Below are the refractive index, mean nearest-neighbour distance and maximum zone-centre phonon frequency without LO shift of 8 crystals that contain oxygen. We calculated them with r2SCAN, using the unnamed code.

| crystal | structure | long-wavelength refractive index | mean nearest-neighbour distance (Å) | max. phonon at Γ, no LO shift (cm⁻¹) |
|---|---|---|---|---|
| YAlO3 | Pnma | 1.961 | 1.972 | 737.4 |
| YScV2O8 | I-4 | 2.249 | 1.816 | 841.5 |
| SrPtTeO6 | P312 | 2.015 | 2.017 | 675.6 |
| HfSnO4 | P4/mmm | 2.233 | 2.194 | 682.0 |
| RbTaO3 | cubic perovskite | 2.270 | 2.183 | 486.9 |
| Li3PO4 | Pmn2_1 | 1.563 | 1.687 | 1055.1 |
| Y2O3 | R-3c | 1.965 | 2.236 | 585.9 |
| BiO2 | C2/c | 2.507 | 2.109 | 656.4 |

Li3PO4 has the highest maximum zone-centre phonon frequency without LO shift in the table, at 1055.1 cm⁻¹. RbTaO3 has the lowest maximum zone-centre phonon frequency without LO shift, at 486.9 cm⁻¹. On the whole, a crystal with a higher maximum zone-centre phonon frequency without LO shift has a smaller mean nearest-neighbour distance. This is a tendency, not a law. Compare HfSnO4 and BiO2. HfSnO4 has the higher maximum zone-centre phonon frequency without LO shift, 682.0 cm⁻¹ against 656.4 cm⁻¹. But its mean nearest-neighbour distance, 2.194 Å, is larger than the 2.109 Å of BiO2.